## Computed band gaps of selected crystals of three elements

Listed here are 14 crystals of three elements together with their band gaps. The values come from revPBE calculations run in ABINIT. The structures used here come from an earlier relaxation with PBEsol. Unlike the other columns, the mean atomic mass is taken from the formula, not calculated.

| crystal | band gap (eV) | mean atomic mass (u) |
|---|---|---|
| Co2IN (P-4m2) | 0.000 | 64.7 |
| Al2SiO5 (C2/c) | 5.903 | 20.3 |
| Al4Sb3As (P-43m) | 0.856 | 68.5 |
| NbAg3Se4 (Ima2) | 0.000 | 91.6 |
| Si14GeSn (P-42m) | 0.346 | 36.5 |
| YAl2N3 (P3m1) | 2.278 | 30.8 |
| TiMoN2 (P-6m2) | 0.000 | 43.0 |
| In4Sb3As (P-43m) | 0.000 | 112.4 |
| WMoSi4 (P2) | 0.000 | 65.4 |
| LiSi2N3 (Cmc2_1) | 5.266 | 17.5 |
| IrMoO5 (Amm2) | 0.000 | 52.6 |
| Mg4CdS5 (I-4m2) | 2.882 | 37.0 |
| Al2SiO5 (P-1) | 5.719 | 20.3 |
| PbZrO3 (P4mm) | 2.315 | 69.3 |

Compare YAl2N3 (band gap 2.278 eV, mean atomic mass 30.8 u) with PbZrO3 (band gap 2.315 eV, mean atomic mass 69.3 u): the first property is nearly equal, the second is not. In most cases, a crystal whose band gap is larger has a lower mean atomic mass. For PbZrO3 and TiMoN2, the relation is reversed. The band gap of PbZrO3 is larger (2.315 eV against 0.000 eV), but its mean atomic mass is higher (69.3 u against 43.0 u). Taking only the 4 crystals that contain aluminium, the band gap averages 3.689 eV. The remaining crystals average 1.081 eV.